Results for crystals of space group P6_3/mmc that contain oxygen: band gaps

The table below lists the band gaps of 11 crystals of space group P6_3/mmc that contain oxygen, as they were calculated with PBEsol in GPAW 26.7.0. Before these calculations, the structures had been relaxed with a different method, PBE. The mean atomic mass was not a result of the calculations. It followed directly from the formula.

| crystal | band gap (eV) | mean atomic mass (u) |
|---|---|---|
| TlAuO2 | 0.00 | 108 |
| InCoO3 | 0.00 | 44 |
| LuGaO3 | 2.09 | 59 |
| YScO3 | 3.07 | 36 |
| Zn2In2O5 | 0.64 | 49 |
| GaInO3 | 1.20 | 47 |
| Zn4GaInO7 | 0.85 | 43 |
| YAgO2 | 2.43 | 57 |
| MnInO3 | 0.00 | 44 |
| CuScO2 | 2.34 | 35 |
| ScBiO3 | 1.78 | 60 |

Splitting the table into the 3 crystals that contain scandium and the rest gave mean values of the band gap of 2.40 eV and 0.90 eV, respectively. The values of the mean atomic mass were scattered without a clear pattern when set against the band gap.